### Films that contain zinc and their mean nearest-neighbour distance and surface energy

The table lists 9 films that contain zinc together with their mean nearest-neighbour distance and surface energy, as calculated with SevenNet-0 in SevenNet 0.13.0.

| crystal | crystal structure | film | mean nearest-neighbour distance (Å) | surface energy (J/m²) |
|---|---|---|---|---|
| Zn2CdSeS2(100) | Imm2 | 6.0 Å | 2.38 | 0.37 |
| ScZnAlO4(11-20) | R3m | 6.4 Å | 1.90 | 1.03 |
| Zn2Al3(001) | C2/m | 6.0 Å | 2.73 | 0.53 |
| Li3ZnSn(11-20) | R3m | 6.8 Å | 2.72 | 0.55 |
| ZnO(001) | rock salt | 17.1 Å | 2.15 | 0.56 |
| MgZnCdO3(11-20) | P3m1 | 4.7 Å | 1.95 | 1.19 |
| MgZn2Te3(11-20) | P3m1 | 6.5 Å | 2.66 | 0.27 |
| ZnSiP2(110) | I-42d | 17.2 Å | 2.27 | 0.63 |
| ZnBeO2(110) | I-42d | 6.1 Å | 1.68 | 1.02 |

On the whole, the surface energy goes down as the mean nearest-neighbour distance goes up, although some crystals may not fit the trend. Compare Zn2Al3(001) with MgZn2Te3(11-20). The mean nearest-neighbour distance is larger for Zn2Al3(001) (2.73 Å against 2.66 Å), but the surface energy of Zn2Al3(001) is higher (0.53 J/m² against 0.27 J/m²). The same happens with Li3ZnSn(11-20) and Zn2CdSeS2(100). At 2.72 Å, Li3ZnSn(11-20) has the larger mean nearest-neighbour distance (2.38 Å for Zn2CdSeS2(100)), and still its surface energy of 0.55 J/m² is higher than the 0.37 J/m² found for Zn2CdSeS2(100). If we take only the 4 crystals that contain oxygen, their mean surface energy is 0.95 J/m², while the rest of the table averages 0.47 J/m².